**Density of states near the Fermi level and volume per atom in a set of crystals of space group Pmmm**

Listed here are 7 crystals of space group Pmmm with their density of states near the Fermi level and volume per atom, calculated at the PBEsol level using SIESTA.

| crystal | DOS within 0.2 eV of the Fermi level (states/eV per atom) | volume per atom (Å³) |
|---|---|---|
| Na6CS | 0.30 | 26.5 |
| KLaSi4 | 0.32 | 24.4 |
| Mg3PtTe2Se2 | 0.33 | 22.8 |
| HfPtSi2 | 0.50 | 15.2 |
| HfTiSiGe | 0.53 | 16.4 |
| Ti3TaSi2Ge2 | 0.61 | 15.3 |
| CoNiW2 | 0.67 | 12.9 |

As a tendency, the volume per atom and the density of states near the Fermi level run in opposite directions: the crystals whose volume per atom is larger mostly have a density of states near the Fermi level that is lower. HfTiSiGe does not fit this tendency: its volume per atom is larger than that of HfPtSi2 (16.4 Å³ against 15.2 Å³), yet its density of states near the Fermi level is higher (0.53 states/eV per atom against 0.50 states/eV per atom).